SIESTA calculations with LDA gave the effective electron mass, effective hole mass and band gap of the 6 crystals of space group R32 that contain oxygen in the table. Relaxation of the structures had been done earlier, with r2SCAN. The mean atomic mass is given by the formula rather than calculated.

```
crystal    electron mass (mₑ)  mean atomic mass (u)  hole mass (mₑ)  band gap (eV)
Al2PbB2O7                 1.6                    33            3.63           4.29
Sc2ZrPbO6                 0.8                    48            2.86           2.30
ZrIn2PbO6                 0.9                    62            1.96           1.72
ScInO3                    0.3                    42            1.41           2.80
ZrAl2PbO6                 1.3                    45            1.22           2.08
BaZrAl2O6                 1.7                    38            1.02           3.01
```

Sorting by mean atomic mass roughly reverses the order by band gap, with smaller band gaps mostly among crystals of higher mean atomic mass. An exception: Sc2ZrPbO6 has a higher mean atomic mass than ZrAl2PbO6 (48 u against 45 u), yet its band gap is larger (2.30 eV against 2.08 eV). No crystal in the table exceeds Al2PbB2O7 in band gap (4.29 eV), and none falls below ZrIn2PbO6 (1.72 eV).

Band gaps calculated with LDA are usually smaller than measured ones.